Calculated values of work function and density of states near the Fermi level for films with (11-20) faces

For 8 films with (11-20) faces, I calculated the work function and density of states near the Fermi level with HISS as implemented in the unnamed plane-wave code. The results are collected in the following table. I took the geometries from a prior relaxation with r2SCAN.

```
crystal           crystal structure    film  work function (eV)  DOS within 0.2 eV of the Fermi level (states/eV per atom)
NbWSi2C4(11-20)                P3m1   7.8 Å                 4.2                                                      0.171
YNbN2(11-20)               P6_3/mmc   4.7 Å                 3.2                                                      0.260
VSi2(11-20)                  P6_222   9.8 Å                 4.5                                                      0.312
BaPdAs(11-20)                 P-6m2   6.5 Å                 2.9                                                      0.327
Zr2S(11-20)               CdI2 type  14.1 Å                 3.1                                                      0.338
Hf4BiAsP2(11-20)              P-6m2   3.7 Å                 4.6                                                      0.347
Sc3S2(11-20)                   R-3m   7.1 Å                 3.0                                                      0.547
ScInCu(11-20)              P6_3/mmc   9.0 Å                 4.4                                                      0.548
```

I obtain the highest density of states near the Fermi level for ScInCu(11-20), with 0.548 states/eV per atom, and the lowest for NbWSi2C4(11-20), with 0.171 states/eV per atom. In this table I see no clear relation between the work function and the density of states near the Fermi level.